### Calculated electron affinity and effective hole mass for a set of sheets that contain sulfur

Below are 9 sheets that contain sulfur with their electron affinity and effective hole mass. The values were calculated with PBEsol, using VASP 6.6.1.

| crystal | electron affinity (eV) | hole mass (mₑ) |
|---|---|---|
| Ge3Sn3Se8S4 | 5.503 | 0.353 |
| SnS | 3.170 | 0.158 |
| Zr2Hf3S10 | 5.292 | 0.240 |
| GaSBr | 4.859 | 0.432 |
| HfSn3Se4S4 | 5.836 | 0.405 |
| Bi4Sb2Te3S6 | 4.893 | 0.929 |
| ZrSn2Se5S | 5.582 | 0.314 |
| GeSnBi4S8 | 5.269 | 0.739 |
| CdBiS2Cl | 4.652 | 0.436 |

For this set, the electron affinity and the effective hole mass appear unrelated.